### Overview of band gaps in crystals that contain fluorine

The values of band gaps shown here for 8 crystals that contain fluorine come from PBE calculations carried out in the unnamed plane-wave code. The mean atomic mass depends only on the formula, so it is not an outcome of the calculations.

| crystal | mean atomic mass (u) | band gap (eV) |
|---|---|---|
| MgF3 (P-6m2) | 20.32 | 0.0 |
| NaF (Fdd2) | 20.99 | 5.4 |
| Sc2SiF2 (P4/mmm) | 31.20 | 0.0 |
| YOF (R-3m) | 41.30 | 5.0 |
| PbF6 (Im-3m) | 45.88 | 0.0 |
| Zr2F3 (Pmmm) | 47.89 | 0.0 |
| Gd2NF3 (P-4m2) | 64.25 | 1.8 |
| PbF2 (P-3m1) | 81.73 | 3.0 |

There is no clear trend linking the mean atomic mass to the band gap in this set.